We ran LDA calculations in VASP for 9 point defects in crystals that contain gallium, and the table gives their maximum gap near the Fermi level and distance to the site's neighbours.

| crystal | crystal structure | defect | max. gap near the Fermi level (eV) | mean distance to neighbours (Å) |
|---|---|---|---|---|
| AlGa4P5 | R3m | 6.67% Si | 0.99 | 2.35 |
| AlGaB2N4 | P3m1 | C-doped, cell of 32 atoms | 2.62 | 1.54 |
| Ga4AsP3 | Pmm2 | 12.5% Sn | 0.89 | 2.54 |
| ScGaN2 | R-3m | O-doped, cell of 28 atoms | 1.45 | 2.22 |
| GaAlP2 | P3m1 | C-doped, cell of 36 atoms | 1.38 | 2.01 |
| Ga6As5P | P3m1 | Be-doped, cell of 36 atoms | 0.76 | 2.23 |
| AlGaSbAs | P3m1 | Te-doped, −2% biaxial strain in the (0001) plane, cell of 36 atoms | 0.35 | 2.65 |
| GaAlAs2 | R3m | P-doped, cell of 28 atoms | 0.92 | 2.37 |
| AlGa5AsP5 | Pm | Zn-doped, cell of 24 atoms | 1.10 | 2.33 |

The maximum gap near the Fermi level ranges from 0.35 eV for Te-doped AlGaSbAs up to 2.62 eV for C-doped AlGaB2N4. Crystals with a larger distance to the site's neighbours mostly have a smaller maximum gap near the Fermi level. The tendency does not hold for AlGa4P5 with 6.67% Si and Be-doped Ga6As5P. The distance to the site's neighbours of AlGa4P5 with 6.67% Si is larger, at 2.35 Å against 2.23 Å, but its maximum gap near the Fermi level is larger: 0.99 eV against 0.76 eV. Averaged over the 5 crystals that contain arsenic, the maximum gap near the Fermi level is 0.80 eV, against 1.61 eV for the rest.